### Maximum atomic spin moment and gap between filled and empty levels of germanium-doped crystals

The maximum atomic spin moment and gap between filled and empty levels of 10 germanium-doped crystals were computed with HSE06 in VASP. The table collects the results. We took the structures from earlier relaxations with PBE.

| crystal | crystal structure | defect | max. spin moment of an atom (μB) | gap between filled and empty levels (eV) |
|---|---|---|---|---|
| Li2NbMn3O8 | C2/m | Ge-doped, cell of 28 atoms | 4.45 | 0.2 |
| Si2N2O | Cmc2_1 | Ge-doped, cell of 40 atoms | 0.38 | 2.1 |
| Al3GaO6 | R3 | Ge-doped, cell of 40 atoms | 0.36 | 1.2 |
| LiP5 | Pna2_1 | Ge-doped, cell of 24 atoms | 0.31 | 0.9 |
| Al2O3 | R3m | Ge-doped, cell of 35 atoms | 0.30 | 0.7 |
| Al4P3N | P-43m | Ge-doped, cell of 32 atoms | 0.28 | 0.6 |
| K2BiSbO6 | R3 | Ge-doped, cell of 40 atoms | 0.17 | 0.8 |
| Al4Sb3P | P-43m | Ge-doped, cell of 32 atoms | 0.15 | 0.0 |
| Al5GaAs6 | Cm | Ge-doped, cell of 36 atoms | 0.13 | 0.0 |
| GaP | wurtzite | Ge-doped, cell of 36 atoms | 0.12 | 0.0 |

Crystals with a larger maximum atomic spin moment mostly have a larger gap between filled and empty levels as well. An exception is Ge-doped Li2NbMn3O8. Its maximum atomic spin moment is larger than that of Ge-doped LiP5 (4.45 μB against 0.31 μB), but its gap between filled and empty levels is smaller: 0.2 eV against 0.9 eV. The 5 crystals that contain oxygen have a mean gap between filled and empty levels of 1.0 eV. The others have a mean of 0.3 eV.